**Calculated minimum direct gap and ionisation energy for films that contain sodium**

This report covers 16 films that contain sodium. Their minimum direct gap and ionisation energy were obtained from PBE calculations carried out with GPAW.

| crystal | crystal structure | film | minimum direct gap (eV) | ionisation energy (eV) |
|---|---|---|---|---|
| Na3AsS4(001) | P-42_1c | 18.0 Å | 1.651 | 5.912 |
| Na2S(010) | Pnma | 6.5 Å | 1.806 | 4.122 |
| Na2PtC2(11-20) | P-3m1 | 9.1 Å | 0.190 | 3.451 |
| Na3ScCl6(010) | P2_1/c | 7.2 Å | 3.660 | 7.033 |
| NaCuO2(100) | C2/m | 11.5 Å | 0.803 | 5.507 |
| Na4SnS4(001) | P-42_1c | 7.0 Å | 2.072 | 5.894 |
| Na3Sb(10-10) | P6_3/mmc | 4.6 Å | 0.381 | 2.779 |
| NaGe2N3(110) | Cmc2_1 | 15.1 Å | 2.210 | 4.642 |
| Na2Bi2TeS3(010) | Cm | 8.3 Å | 1.733 | 4.830 |
| NaYF4(11-20) | R-3m | 5.9 Å | 5.961 | 8.070 |
| NaC(110) | I4_1/acd | 7.2 Å | 3.395 | 4.910 |
| Na2BrF(110) | P4/mmm | 14.0 Å | 4.377 | 6.440 |
| NaLaTi2O6(100) | I-42m | 5.5 Å | 3.181 | 5.516 |
| Na2BrCl(10-10) | R-3m | 10.8 Å | 2.930 | 5.397 |
| NaH(110) | rock salt | 5.1 Å | 3.237 | 3.875 |
| NaI(001) | rock salt | 12.8 Å | 3.704 | 6.024 |

Among these crystals, Na3Sb(10-10) has the lowest ionisation energy, 2.779 eV, while NaYF4(11-20) has the highest ionisation energy, 8.070 eV. Crystals with a higher ionisation energy tend to have a larger minimum direct gap as well, though this is not a strict rule. The tendency does not hold for Na3AsS4(001) and NaH(110). The ionisation energy of Na3AsS4(001) is higher, 5.912 eV compared with 3.875 eV, but its minimum direct gap, 1.651 eV, is smaller than that of NaH(110), 3.237 eV. A similar ionisation energy does not mean a similar minimum direct gap. NaCuO2(100) and NaLaTi2O6(100) have 5.507 eV and 5.516 eV for the ionisation energy, but 0.803 eV and 3.181 eV for the minimum direct gap.